# Table of density, maximum atomic spin moment and formation energy for crystals of four elements

This table holds calculated density, maximum atomic spin moment and formation energy for 7 crystals of four elements. The calculations used PBEsol and were run in VASP 6.6.1.

```
crystal      structure  density (g/cm³)  max. spin moment of an atom (μB)  formation energy (eV/atom)
ErScP2O8         I-4m2             4.99                               2.9                      −2.988
Ca2MnPbO6         I4/m             6.08                               2.7                      −2.044
CaGdCuO4          I4mm             6.59                               6.8                      −2.332
La2HfNiO6       P4/mmm             8.08                               0.5                      −2.921
CrSnBi2O6           R3             8.69                               2.9                      −1.431
TaRuPb2O6         Pmm2            10.29                               0.7                      −1.704
Fe2CoNi3Pt2       Pmm2            12.83                               2.9                      −0.129
```

- Where the density is higher, the formation energy is mostly higher too.
- An exception to this is La2HfNiO6. Its density (8.08 g/cm³) is higher than that of Ca2MnPbO6 (6.08 g/cm³), yet its formation energy (−2.921 eV/atom) is lower than the −2.044 eV/atom of Ca2MnPbO6.
- The highest density in the table belongs to Fe2CoNi3Pt2 (12.83 g/cm³), the lowest to ErScP2O8 (4.99 g/cm³).

Whether each of these crystals can actually be made is not something these calculations show, and some exist only on paper.